Crystals that contain oxygen: mean nearest-neighbour distance and formation energy from calculation

Listed here are 8 crystals that contain oxygen together with their mean nearest-neighbour distance and formation energy, which were obtained from MACE-MPA-0+D3(BJ) calculations in MACE.

```
crystal,structure,mean nearest-neighbour distance (Å),formation energy (eV/atom)
Na2NbNO6,R32,1.691,-1.50
SiGe2SnO8,Cmm2,1.857,-2.09
Al2O3,R3m,1.872,-3.15
SrZrAl2O6,I-42m,1.986,-3.25
Sr2HfTiO6,Amm2,2.083,-3.49
HfO2,Pbca,2.092,-3.79
Na2CaZrO4,P-1,2.209,-2.86
LaYO3,P-3m1,2.349,-3.69
```

Moving to entries with a higher formation energy, one usually finds that the mean nearest-neighbour distance is smaller. One deviation concerns Na2CaZrO4 and SrZrAl2O6, where the formation energy is higher for Na2CaZrO4 (-2.86 eV/atom, compared with -3.25 eV/atom for SrZrAl2O6) but the mean nearest-neighbour distance of Na2CaZrO4 (2.209 Å) is larger than that of SrZrAl2O6 (1.986 Å). Among these crystals, Na2NbNO6 has the highest formation energy, -1.50 eV/atom, and HfO2 the lowest formation energy, -3.79 eV/atom.

From calculations of this kind alone, it is not clear that all of these crystals can be made, and some exist only on paper.